Calculations with LDA, run in VASP 6.6.1, provide the band gap and mean nearest-neighbour distance of the 8 films that contain caesium listed below.

```
crystal	crystal structure	film	band gap (eV)	mean nearest-neighbour distance (Å)
CsCl(110)	–	8 Å, Cs at the surface	4.42	3.4142
CsRb2Cl3(110)	–	8 Å, Rb at the surface	4.15	3.3319
Cs2ICl(11-20)	R-3m	10.0 Å	3.60	3.3764
CsPbBr3(010)	Pnma	9.0 Å	3.01	2.9316
CsICl2(11-20)	R-3m	6.0 Å	2.23	2.7572
CsTl2Cl3(110)	–	8 Å, Tl at the surface	2.16	3.2601
CsSc3Au2Te6(110)	C2/m	8.0 Å	0.68	2.7814
CsAg2Cl3(110)	–	8 Å, Ag at the surface	0.46	2.9716
```

As a rule, those crystals whose band gap is larger also have a mean nearest-neighbour distance that is larger. Not every crystal fits. CsICl2(11-20) has a larger band gap than CsAg2Cl3(110) (2.23 eV against 0.46 eV), but a smaller mean nearest-neighbour distance (2.7572 Å against 2.9716 Å). The mean nearest-neighbour distance ranges from 2.7572 Å for CsICl2(11-20) to 3.4142 Å for CsCl(110).